# Crystals that contain lithium, calculated lattice thermal conductivity at 300 K, density and maximum zone-centre phonon frequency without LO shift

Values of lattice thermal conductivity at 300 K, density and maximum zone-centre phonon frequency without LO shift for 9 crystals that contain lithium are given below. They were calculated with VASP at the PBEsol level. Mean atomic mass comes from the chemical formula, not from the calculations.

```
crystal            structure  lattice thermal conductivity at 300 K (W/(m K))  density (g/cm³)  mean atomic mass (u)  max. phonon at Γ, no LO shift (cm⁻¹)
LiBC                P6_3/mmc                                               89            2.187                   9.9                               1181.29
Li2CN2                I4/mmm                                               15            1.537                  10.8                               2062.19
LiBeSb                P6_3mc                                               12            4.600                  45.9                                461.88
LiZnSb          half-Heusler                                                5            5.146                  64.7                                290.83
BaLiP                  P-6m2                                                4            3.933                  58.4                                380.99
Li8PbO6                  R-3                                                4            4.305                  23.9                                610.19
BaLiF3      cubic perovskite                                                3            5.403                  40.3                                397.32
BaCaLi2Bi2             P-3m1                                                2            5.944                 101.5                                349.71
BaCaLi2Sb2             P-3m1                                                2            4.457                  72.5                                368.18
```

In most cases, the crystal with the higher lattice thermal conductivity at 300 K has the lower mean atomic mass. LiZnSb and BaLiF3 go against this tendency. LiZnSb has the higher lattice thermal conductivity at 300 K of the two (5 W/(m K) against 3 W/(m K)). Yet its mean atomic mass is higher: 64.7 u against 40.3 u.